The calculations cover 16 crystals with the Heusler structure. They were run with PET-OMat-S in UPET 0.3.1. The table collects the resulting transverse speed of sound and lattice parameter a.

```
crystal  transverse speed of sound (km/s)  a (Å)
AlGaCo2                             3.217  5.730
Li2LaPb                             1.935  7.132
NaLi2As                             2.937  6.433
Li2InPb                             1.491  6.953
Li2GdIn                             2.330  6.918
TiAlNi2                             3.123  5.886
MgNi2Sb                             2.194  6.172
FeCo2Si                             2.956  5.618
MgScAg2                             1.947  6.760
Ta2OsW                              2.617  6.425
Ta2VOs                              2.440  6.338
FeRu2Sn                             2.846  6.229
MnFe2Ge                             3.413  5.680
Al2NiCu                             3.103  5.851
CrAlFe2                             3.908  5.660
GaFeCo2                             3.146  5.720
```

A larger lattice parameter a usually means a lower transverse speed of sound in this table. The link is a tendency, not an exact one. An exception appears with AlGaCo2 and FeCo2Si. Of the two, AlGaCo2 has the larger lattice parameter a: 5.730 Å versus 5.618 Å. Its transverse speed of sound, however, is higher: 3.217 km/s versus 2.956 km/s.

Among the crystals that contain aluminium, 4 in all, the mean transverse speed of sound is 3.338 km/s. Among the remaining ones it is 2.521 km/s. The transverse speed of sound is highest for CrAlFe2 (3.908 km/s). It is lowest for Li2InPb (1.491 km/s).